### Band gap, electron affinity and mean nearest-neighbour distance of films that contain nitrogen, computed values

The table below lists the band gap, electron affinity and mean nearest-neighbour distance of 8 films that contain nitrogen, all calculated with WC in SIESTA.

```
crystal         crystal structure                     film  band gap (eV)  electron affinity (eV)  mean nearest-neighbour distance (Å)
CdCN2(110)                  I-42d                   13.8 Å          2.455                    3.48                               1.4766
Si3N4(0001)                P6_3/m                    5.9 Å          2.187                    3.98                               1.6758
Y2Si3N4O3(100)            P-42_1m                   11.5 Å          1.622                    2.86                               1.7604
AlGaInN3(100)                   –  10 Å, Ga at the surface          1.099                    4.48                               1.9461
AlIn2N3(100)                    –  10 Å, In at the surface          0.902                    4.32                               1.9791
In2PN(11-20)                 P3m1                    7.8 Å          0.736                    4.51                               2.2292
MgZn2N2(11-20)              P-3m1                    9.9 Å          0.399                    3.77                               1.9471
MgSnN2(11-20)               P-6m2                    3.7 Å          0.375                    4.28                               2.1139
```

Of all the crystals in the table, In2PN(11-20) shows the largest mean nearest-neighbour distance (2.2292 Å) and CdCN2(110) the smallest (1.4766 Å). There is a general tendency for the band gap to be smaller in crystals whose mean nearest-neighbour distance is larger. This is not without exceptions. AlIn2N3(100), whose mean nearest-neighbour distance of 1.9791 Å is larger than that of MgZn2N2(11-20) (1.9471 Å), has a band gap of 0.902 eV, which is larger than the 0.399 eV of MgZn2N2(11-20).